Computed band gap and formation energy for a set of crystals of space group R3 that contain fluorine

For each of 7 crystals of space group R3 that contain fluorine, the band gap and formation energy given in the table were obtained from PBE calculations carried out with GPAW.

| crystal | band gap (eV) | formation energy (eV/atom) |
|---|---|---|
| Ti2Ni2P3F3 | 0.0 | -1.3159 |
| Ti2Ni2N3F3 | 0.3 | -1.3240 |
| Pt3PO4F3 | 0.5 | -0.8371 |
| Ba3Mg2HgB3O9F3 | 2.8 | -2.6923 |
| CsTlPb2F6 | 3.4 | -2.2934 |
| Ba3CaMg2B3O9F3 | 4.0 | -2.9611 |
| Ba3Mg2ZnB3O9F3 | 4.0 | -2.8171 |

The 3 crystals that contain boron have a mean band gap of 3.6 eV, compared with 1.1 eV for the remaining ones. On the whole, a larger band gap is accompanied by a lower formation energy. One departure from the trend concerns Pt3PO4F3 and Ti2Ni2P3F3. With 0.5 eV against 0.0 eV, Pt3PO4F3 has the larger band gap, but its formation energy (-0.8371 eV/atom) is higher than that of Ti2Ni2P3F3 (-1.3159 eV/atom).

It is known that PBE usually gives band gaps smaller than those measured.